I calculated the band gap, elastic constant C33, Poisson's ratio and bulk modulus of 11 crystals of space group P-4m2 with PBEsol, using Quantum ESPRESSO, and the values are collected in the table below.

```
crystal   band gap (eV)  C33 (GPa)  Poisson's ratio  bulk modulus (GPa)
ZnCdO2              0.0      150.1            0.408              125.87
YGaN2               0.4      171.6            0.390              137.65
Hg2SeS              0.0       66.1            0.383               55.76
YAlN2               0.8      170.4            0.381              146.12
YInN2               0.5      137.9            0.376              123.09
Cd2SeS              0.7       68.5            0.369               56.64
In2PN               0.0      118.5            0.330               91.67
Zn3CdSe4            0.9       82.8            0.325               61.09
TiAlN2              0.0      288.6            0.317              200.32
AlIn3P4             1.1      101.2            0.291               72.01
Ge2SnPb             0.0       67.5            0.285               46.32
```

I see a general trend: a higher elastic constant C33 usually comes with a higher bulk modulus. One case that goes against this is YGaN2 and YAlN2: YGaN2 has the higher elastic constant C33 of the two (171.6 GPa against 170.4 GPa), yet its bulk modulus of 137.65 GPa is lower than the 146.12 GPa of YAlN2. Split by whether they contain nitrogen, the crystals give mean elastic constants C33 of 177.4 GPa (those 5) and 89.4 GPa (the rest). In YAlN2 170.4 GPa, YGaN2 171.6 GPa, YInN2 137.9 GPa, the elastic constant C33 neither rises nor falls all the way down the group. TiAlN2 comes out on top in elastic constant C33 at 288.6 GPa, while Hg2SeS sits at the bottom with 66.1 GPa.